### Lattice parameter c, mean nearest-neighbour distance, band gap and density for a set of crystals of space group Pm

This table holds 6 crystals of space group Pm. For each one it gives the lattice parameter c, mean nearest-neighbour distance, band gap and density, as calculated with HSE06+D3(BJ) in the unnamed plane-wave code.

```
crystal   c (Å)  mean nearest-neighbour distance (Å)  band gap (eV)  density (g/cm³)
HfTiS6    8.686                                2.274           1.45              4.7
Ga4Te3Se  8.412                                2.506           0.72              5.6
ZrTiS6    8.692                                2.275           1.44              3.7
NbSO      5.794                                2.157           0.00              4.9
HfTiO6    7.018                                1.755           3.90              6.3
CdHg3O4   6.793                                2.031           1.50             10.6
```

In most cases, a crystal with a larger lattice parameter c has a lower density. This is a tendency, not a law. Among the departures from this tendency is HfTiO6. Its lattice parameter c of 7.018 Å exceeds the 5.794 Å of NbSO, whereas its density (6.3 g/cm³) is higher than the 4.9 g/cm³ found for NbSO. The density ranges from 3.7 g/cm³ for ZrTiS6 to 10.6 g/cm³ for CdHg3O4. Split the table in two. The 3 crystals that contain sulfur have a mean density of 4.4 g/cm³. The remaining ones average 7.5 g/cm³.